For 10 crystals that contain cobalt, the table lists Debye temperature, density, volume per atom and Poisson's ratio as calculated at the rigid-ion Morse level in LAMMPS.

| crystal | elastic Debye temperature (K) | density (g/cm³) | volume per atom (Å³) | Poisson's ratio |
|---|---|---|---|---|
| Mg3CoO4 (Pm) | 436.6 | 3.38 | 12.04 | 0.3821 |
| Zn5CoO6 (P3m1) | 381.4 | 5.71 | 11.68 | 0.3799 |
| Zn5CoO6 (Cm) | 381.9 | 5.71 | 11.68 | 0.3795 |
| MgCoO2 (P3m1) | 412.3 | 3.98 | 12.02 | 0.3771 |
| MgCo3O4 (Cm) | 391.0 | 4.59 | 12.00 | 0.3728 |
| CrFe3Co2O8 (R-3m) | 563.6 | 5.33 | 10.36 | 0.3219 |
| Cr3FeCo2O8 (R-3m) | 574.8 | 5.18 | 10.47 | 0.3195 |
| Ti2CoNiO6 (R3) | 604.1 | 4.90 | 10.49 | 0.2975 |
| Mn3Co2O5 (R-3m) | 567.7 | 5.81 | 10.37 | 0.2558 |
| MgCoO2 (R-3m) | 687.1 | 5.02 | 9.54 | 0.2517 |

Mg3CoO4 has the highest Poisson's ratio in the table, at 0.3821, and MgCoO2 (R-3m) the lowest, at 0.2517. On the whole, the Poisson's ratio falls as the Debye temperature rises, though not for every pair. Mg3CoO4 goes against this. Its Debye temperature is higher than that of Zn5CoO6 (Cm) (436.6 K against 381.9 K), yet its Poisson's ratio is higher (0.3821 against 0.3795). Although the Debye temperature of CrFe3Co2O8 (563.6 K) is close to that of Mn3Co2O5 (567.7 K), their values of Poisson's ratio, 0.3219 and 0.2558, are well separated.